## Calculated density of states near the Fermi level and mean nearest-neighbour distance for crystals that contain tantalum

Calculated with rSCAN in VASP: density of states near the Fermi level and mean nearest-neighbour distance of 10 crystals that contain tantalum. No calculation went into the mean atomic mass. It is taken from the formula.

```
crystal	DOS within 0.2 eV of the Fermi level (states/eV per atom)	mean atomic mass (u)	mean nearest-neighbour distance (Å)
TaCrC2 (R-3m)	0.3	64	2.1537
TiTaC2 (R-3m)	0.3	63	2.1940
BaSrTa2O6 (Fm-3m)	0.2	68	2.1999
TaW2N3 (P-6m2)	0.4	98	2.2003
Ta4NbN5 (P-6m2)	0.0	89	2.2244
TaN (WC type)	0.0	97	2.2266
TiTa3P4 (Pm-3m)	0.7	89	2.5131
Ta2NbSi6 (C222)	0.3	69	2.5690
TaAl3 (I4/mmm)	0.1	65	2.7107
TaGa3 (Cu3Au type)	0.6	98	2.8170
```

Across these crystals, mean atomic mass does not follow density of states near the Fermi level in any clear way. Of the crystals listed, 3 contain nitrogen. For them the density of states near the Fermi level averages 0.1 states/eV per atom. The remaining crystals average 0.4 states/eV per atom.